Crystals that contain hafnium compared by volume per atom and density

Here we compare 9 crystals that contain hafnium by their volume per atom and density. The values are not measured but calculated, with PBE+D3(BJ) in the unnamed plane-wave code. The mean atomic mass needs no calculation of this kind, since it follows from the formula alone.

```
crystal,structure,mean atomic mass (u),volume per atom (Å³),density (g/cm³)
ZrHfNbN3,P3m1,67,11.29,9.92
HfTiV2Zn12,I4/mmm,70,14.19,8.14
HfSeS,P2/m,97,23.04,6.96
Hf3TiSe8,C2/m,101,23.38,7.19
HfSe2,P4_2/nmc,112,23.19,8.03
HfSe2,Pa-3,112,23.36,7.97
HfPt3Se7S,Pm,112,21.18,8.81
Hf2TeSe2S,Pm,112,25.23,7.40
HfTeSe,P2_1/m,128,27.01,7.89
```

- On the whole, the volume per atom is smaller where the density is higher, though the tendency is not without exceptions.
- The tendency has exceptions. One is HfTeSe, which has a higher density than HfSeS (7.89 g/cm³ against 6.96 g/cm³) but a volume per atom of 27.01 Å³, larger than the 23.04 Å³ of HfSeS.
- HfTeSe is the denser of the two even though its volume per atom is larger. This is because its atoms are heavier on average, 128 u against 97 u for HfSeS, and density is the mean atomic mass divided by the volume per atom.